## Table of outward shift of the neighbours and maximum shift of a host atom for point defects in crystals that contain arsenic

In the following table you will find 10 point defects in crystals that contain arsenic together with their outward shift of the neighbours and maximum shift of a host atom. All of these numbers were calculated with SevenNet-0 in SevenNet.

```
crystal,crystal structure,defect,mean outward shift of neighbours (Å),max. shift of a host atom (Å)
GaInAs2,P-4m2,"As vacancy, cell of 31 atoms",-0.393,0.57
In4SbAs2P,R3m,"As vacancy (site 2 of 2), cell of 31 atoms",-0.446,0.46
InAs,zinc blende,"In vacancy, cell of 31 atoms",-0.323,0.32
Sr2AsH,P4/mmm,"Sr vacancy, cell of 31 atoms",0.196,0.29
GaAlAs2,Cm,"Ga vacancy (site 1 of 2), cell of 31 atoms",-0.268,0.28
AlGa4As5,I-4,"Al vacancy, cell of 39 atoms",-0.269,0.27
Al8BiAs7,Pmm2,"Al vacancy (site 3 of 6), cell of 31 atoms",-0.218,0.27
As2Se3,–,"As-on-Se antisite (site 1 of 2), sheet, cell of 30 atoms",0.056,0.26
Sr2AgPtAs2,P-6m2,"Ag-on-As antisite (next to 3 Ag), cell of 24 atoms",0.149,0.15
Ga3AlAs4,Amm2,"As-on-Al antisite, cell of 32 atoms",0.056,0.06
```

Crystals with a larger outward shift of the neighbours mostly have a smaller maximum shift of a host atom. Compare the Sr vacancy in Sr2AsH with the Al vacancy in AlGa4As5. Although the Sr vacancy in Sr2AsH has the larger outward shift of the neighbours, 0.196 Å against -0.269 Å, its maximum shift of a host atom of 0.29 Å is larger than that of the Al vacancy in AlGa4As5, 0.27 Å. Of the crystals in the table, 3 contain indium. Their mean maximum shift of a host atom is 0.45 Å, while the others average 0.23 Å.